**Calculated density, transverse speed of sound and heat capacity at 300 K for crystals of space group Pnma**

For 8 crystals of space group Pnma, density, transverse speed of sound and heat capacity at 300 K were calculated with PBEsol in VASP 6.6.1, and the table gives the results.

```
crystal	density (g/cm³)	transverse speed of sound (km/s)	isobaric heat capacity at 300 K (J/(K·mol of atoms))
TiB	4.68	6.5	18.01
NiB	7.33	4.1	19.08
ZrNiSi	6.75	4.0	22.74
ZrPdSi	7.77	3.6	22.80
LaGe	6.78	2.5	25.14
BaCl2	4.08	1.8	25.23
Ba2Si	4.54	1.7	24.65
LaCu	7.16	1.4	25.39
```

In these data, density does not follow transverse speed of sound in any clear way. At the ends of the density range stand BaCl2, with 4.08 g/cm³, and ZrPdSi, with 7.77 g/cm³.